Young's modulus, maximum zone-centre phonon frequency without LO shift, bulk modulus and formation energy for crystals that contain antimony: calculated values

For 11 crystals that contain antimony, the Young's modulus, maximum zone-centre phonon frequency without LO shift, bulk modulus and formation energy were calculated with PET-OMat-S+D3(BJ), using UPET 0.3.1, and are collected in the following table.

| crystal | structure | Young's modulus (GPa) | max. phonon at Γ, no LO shift (cm⁻¹) | bulk modulus (GPa) | formation energy (eV/atom) |
|---|---|---|---|---|---|
| Ga12BiSb2As3P6 | P1 | 92.5 | 351.6 | 64.95 | −0.2211 |
| Ga5InSb3As3 | P3m1 | 75.7 | 254.1 | 54.80 | −0.1373 |
| AlGa4Sb5 | R3m | 74.1 | 327.5 | 49.33 | −0.0806 |
| AlGa5Sb6 | Cm | 74.9 | 322.6 | 49.06 | −0.0818 |
| In7Sb3As3P | P1 | 59.3 | 297.9 | 48.86 | −0.0986 |
| InSb3Te3Se3 | Pm | 49.2 | 184.5 | 40.01 | −0.2413 |
| ScSb3Te3Se3 | R3m | 54.9 | 255.2 | 39.29 | −0.4640 |
| InSbTe2S | R3m | 18.9 | 214.0 | 38.52 | −0.2284 |
| BiSb3Te4S2 | R3m | 38.6 | 215.7 | 35.56 | −0.1983 |
| InBi2SbTe6 | Cm | 40.8 | 148.8 | 35.10 | −0.2013 |
| BiSbTe2Se | Pm | 43.0 | 167.4 | 33.90 | −0.2270 |

The highest maximum zone-centre phonon frequency without LO shift in the table is found for Ga12BiSb2As3P6 (351.6 cm⁻¹), and the lowest for InBi2SbTe6 (148.8 cm⁻¹). The bulk modulus and the maximum zone-centre phonon frequency without LO shift broadly rise together: the crystals with a higher bulk modulus mostly have a higher maximum zone-centre phonon frequency without LO shift. This does not hold for Ga5InSb3As3 and AlGa5Sb6. The bulk modulus of Ga5InSb3As3 is higher (54.80 GPa against 49.06 GPa), but its maximum zone-centre phonon frequency without LO shift is lower, at 254.1 cm⁻¹ against 322.6 cm⁻¹. A mean maximum zone-centre phonon frequency without LO shift of 197.6 cm⁻¹ is found for the 6 crystals that contain tellurium, compared with 310.7 cm⁻¹ for the rest.